The table below lists formation energy and band gap for 8 crystals of space group Fmmm that contain gold, calculated with PBEsol in VASP. Unlike the other columns, the mean atomic mass is taken from the formula rather than calculated.

```
crystal        formation energy (eV/atom)  mean atomic mass (u)  band gap (eV)
Al2Co3Au3                           -0.14                 102.7          0.000
Mn4Al8Co2CuAu                       -0.33                  50.9          0.000
Mn2Au                                0.15                 102.3          0.000
CdAuSi                               0.13                 112.5          0.000
Cs2AgAuBr2Cl4                       -1.12                  87.2          0.460
Li2CuAuO2                           -1.13                  51.1          1.165
Cs2AgAuO2                           -0.85                 100.4          1.314
Li2AgAuO2                           -1.05                  58.5          1.362
```

On the whole, the formation energy falls as the band gap rises: where the band gap is larger, the formation energy is mostly lower. Compare Cs2AgAuO2 and Cs2AgAuBr2Cl4: band gap 1.314 eV and 0.460 eV, formation energy -0.85 eV/atom and -1.12 eV/atom. Here the crystal with the larger band gap has the higher formation energy, against the trend. The same kind of departure appears for Li2AgAuO2 and Li2CuAuO2. Here Li2AgAuO2 reaches a larger band gap, 1.362 eV as opposed to 1.165 eV, and still its formation energy is higher, at -1.05 eV/atom compared with -1.13 eV/atom for Li2CuAuO2.